Maximum atomic spin moment and band gap on the k-point mesh for a set of crystals of four elements

We calculated the maximum atomic spin moment and band gap on the k-point mesh for 9 crystals of four elements and collected the results in the table below. The method was r2SCAN, and the program was VASP 6.6.1. Before these calculations, the crystal structures had been relaxed with PBE+U. Zero stands for any gap under 0.1 eV. The column with the mean atomic mass was taken from the formulas, not from the calculations.

| crystal | mean atomic mass (u) | max. spin moment of an atom (μB) | gap on the k-point mesh (eV) |
|---|---|---|---|
| Sr2InFeO5 (Ima2) | 47 | 3.99 | 1.08 |
| KBaCrO3 (Cmce) | 46 | 2.82 | 0.55 |
| CsVOF3 (Pbam) | 43 | 1.08 | 1.57 |
| Sr3VCoO6 (R-3c) | 43 | 2.36 | 0.00 |
| Rb4CoCu3F12 (Amm2) | 41 | 2.81 | 0.00 |
| CrCd2PO6 (Cmcm) | 40 | 2.92 | 0.15 |
| NaLiCr3O7 (Pm) | 25 | 2.69 | 0.00 |
| NaCrOF3 (P2_1) | 25 | 2.29 | 0.62 |
| CrSO4F (C2/c) | 24 | 2.85 | 2.46 |

The maximum atomic spin moment was largest for Sr2InFeO5 at 3.99 μB and smallest for CsVOF3 at 1.08 μB. We looked for a trend between the mean atomic mass and the maximum atomic spin moment and did not find one in this table.